### Outward shift of the neighbours, defect formation energy and maximum shift of a host atom across point defects in crystals that contain calcium

This table lists the outward shift of the neighbours, defect formation energy and maximum shift of a host atom of 16 point defects in crystals that contain calcium. We calculate all values with PET-MAD-S 1.6 in UPET.

| crystal | crystal structure | defect | mean outward shift of neighbours (Å) | defect formation energy (eV) | max. shift of a host atom (Å) |
|---|---|---|---|---|---|
| CaPt2 | cubic Laves | Ca vacancy, cell of 23 atoms | 0.0 | 3.0 | 0.291 |
| CaSi2 | R-3m | Si vacancy (site 2 of 2), cell of 23 atoms | 0.0 | 2.5 | 0.118 |
| CaPd2As2 | I4/mmm | As-on-Pd antisite, cell of 25 atoms | 0.2 | 2.3 | 0.252 |
| CaNi2 | cubic Laves | Ca-on-Ni antisite, cell of 24 atoms | 0.1 | 2.3 | 0.136 |
| Ca3Ag3AsP2 | P-6 | P vacancy (next to 6 Ag and 3 Ca), cell of 26 atoms | -0.1 | 2.3 | 0.143 |
| CaNbPd6 | P4/mmm | Pd vacancy (next to 2 Ca, 2 Nb and 8 Pd), cell of 31 atoms | 0.0 | 2.0 | 0.174 |
| Ca2Cu6P5 | I4/mmm | P vacancy (site 1 of 3), cell of 25 atoms | 0.0 | 1.6 | 0.162 |
| CaCu5 | P6/mmm | Cu vacancy (8-fold site), cell of 35 atoms | 0.0 | 1.2 | 0.043 |
| CaMg14Nb | P-6m2 | Mg vacancy (next to 2 Ca and 10 Mg), cell of 47 atoms | 0.0 | 0.7 | 0.323 |
| CaAg4Bi2 | R-3m | Ca-on-Bi antisite, cell of 28 atoms | 0.1 | 0.6 | 0.547 |
| Ca2Y2As2C | P-6m2 | C vacancy, cell of 27 atoms | 0.1 | 0.5 | 0.128 |
| CaRuN2 | R3m | N vacancy (4-fold site), cell of 27 atoms | 0.2 | 0.4 | 0.200 |
| CaLiMg2 | P4/mmm | Li-on-Mg antisite, cell of 32 atoms | 0.0 | 0.1 | 0.053 |
| Ca2Be4As3P | Cm | P-on-As antisite (site 3 of 3), cell of 50 atoms | -0.1 | -0.3 | 0.069 |
| CaScPt4 | F-43m | Sc-on-Ca antisite, cell of 24 atoms | 0.0 | -0.6 | 0.342 |
| CaPbB4C4 | I422 | Ca-on-Pb antisite, cell of 40 atoms | -0.1 | -4.0 | 0.113 |

Knowing the outward shift of the neighbours of a crystal here tells little about its defect formation energy. The Ca vacancy in CaPt2 has the highest defect formation energy in the table, at 3.0 eV, and the Ca-on-Pb antisite in CaPbB4C4 has the lowest, at -4.0 eV. The data set treats every defect as neutral and takes the pure elements as the source and sink of exchanged atoms.